Calculations with PET-MAD-S 1.6 in UPET gave the transverse speed of sound, bulk modulus and mean nearest-neighbour distance shown here. The set covers 14 crystals of space group P-6m2.

```
crystal     transverse speed of sound (km/s)  bulk modulus (GPa)  mean nearest-neighbour distance (Å)
BaLiSb                                   2.2                30.0                               3.0817
Sc2AgSnN4                                2.8               152.5                               2.1439
Ca2Cu2AsP                                3.3                69.2                               2.5910
SrMgSi                                   3.0                37.2                               2.9235
TiAl2Rh                                  3.1               124.6                               2.6151
Ta4NbN5                                  4.0               268.9                               2.2161
Ba2Ag2BiSb                               2.0                38.0                               3.1110
HfTiN2                                   4.3               234.2                               2.1825
Ta2MoN3                                  3.6               269.3                               2.2000
Nb6AlSiC4                                4.0               201.5                               2.2934
HfWN2                                    3.4               285.4                               2.1854
Ba3SeS2                                  2.2                41.6                               3.2228
Nb2Mo3N5                                 4.0               254.9                               2.1956
Zr2W3N5                                  3.5               256.8                               2.1909
```

A higher bulk modulus usually goes with a smaller mean nearest-neighbour distance in this table. Ta4NbN5 goes against this. Its bulk modulus is higher than that of Sc2AgSnN4 (268.9 GPa against 152.5 GPa). Yet its mean nearest-neighbour distance is larger (2.2161 Å against 2.1439 Å). The same break in the trend appears for Ta2MoN3 and HfTiN2. The bulk modulus of Ta2MoN3 (269.3 GPa) is higher than that of HfTiN2 (234.2 GPa). Even so, the mean nearest-neighbour distance of Ta2MoN3 (2.2000 Å) is larger than that of HfTiN2 (2.1825 Å). Mean bulk modulus: 246.0 GPa for the 7 crystals that contain nitrogen, 77.4 GPa for the others. The bulk modulus is highest for HfWN2 and lowest for BaLiSb. The two values are 285.4 GPa and 30.0 GPa.